Films with (100) faces that contain phosphorus, calculated band gap, electron affinity and ionisation energy

Below are band gap, electron affinity and ionisation energy of 6 films with (100) faces that contain phosphorus, all computed with PBE+D3(BJ) in GPAW. Before these calculations, each structure was relaxed with PBE.

| crystal | crystal structure | film | band gap (eV) | electron affinity (eV) | ionisation energy (eV) |
|---|---|---|---|---|---|
| LiBeP(100) | P4/nmm | 7.2 Å | 1.569 | 2.8 | 4.33 |
| GaIn2P3(100) | I-4m2 | 4.1 Å | 1.517 | 3.9 | 5.38 |
| Ga3In2P5(100) | Imm2 | 8.0 Å | 1.446 | 3.9 | 5.36 |
| Ga2AsP(100) | Pmn2_1 | 5.9 Å | 1.022 | 4.4 | 5.40 |
| Ga2SbP(100) | Pmn2_1 | 6.2 Å | 0.678 | 4.5 | 5.22 |
| In3Sb2P(100) | I-4m2 | 9.1 Å | 0.526 | 4.0 | 4.48 |

A larger band gap tends to go with a smaller electron affinity. Ga2AsP(100) and In3Sb2P(100) break the pattern. The band gap of Ga2AsP(100) is larger (1.022 eV against 0.526 eV), but its electron affinity is larger (4.4 eV against 4.0 eV). The band gap is largest for LiBeP(100), at 1.569 eV, and smallest for In3Sb2P(100), at 0.526 eV.